I calculated the volume per atom and density of 18 crystals that contain boron with PBE+D3, using CP2K 2026.2, and collected the results in the table below. Unlike the other columns, the mean atomic mass needs no calculation beyond the formula.

```
crystal       structure  volume per atom (Å³)  mean atomic mass (u)  density (g/cm³)
BN             wurtzite                 5.931                 12.41            3.474
MgB2C2            P-3m1                 7.380                 13.99            3.148
B3PN2              Imm2                 7.717                 15.24            3.279
BPO4                I-4                10.573                 17.63            2.769
LaB12             Fm-3m                 8.444                 20.66            4.064
BP                 R-3m                11.617                 20.89            2.986
AlB5P6             Amm2                17.342                 22.24            2.129
SrLiB3S6             Cc                20.576                 29.03            2.343
AlB2AsP2           P3m1                15.142                 30.91            3.390
Al5B2As5P2          R3m                19.812                 42.36            3.551
Cd4B3SbO10           Cm                12.645                 42.43            5.573
AlBAs2            P-4m2                18.277                 46.91            4.262
AlBAs2             P3m1                18.403                 46.91            4.233
Ba2HgB2O6          R-3m                14.656                 53.90            6.106
GaBAs2             P3m1                18.454                 57.59            5.182
Al3BSb2As2         Pmm2                23.709                 60.64            4.247
Ga2BAs3            P3m1                20.205                 62.50            5.137
BSb         zinc blende                18.152                 66.28            6.064
```

Crystals with a higher density mostly have a higher mean atomic mass as well. BN has a higher density than AlB5P6 (3.474 g/cm³ against 2.129 g/cm³), yet its mean atomic mass is lower (12.41 u against 22.24 u). Compared with BN, AlB5P6 is less dense although its atoms are heavier. Density equals the mean atomic mass divided by the volume per atom, and the volume per atom of AlB5P6 is 17.342 Å³, against 5.931 Å³ for BN. That explains it.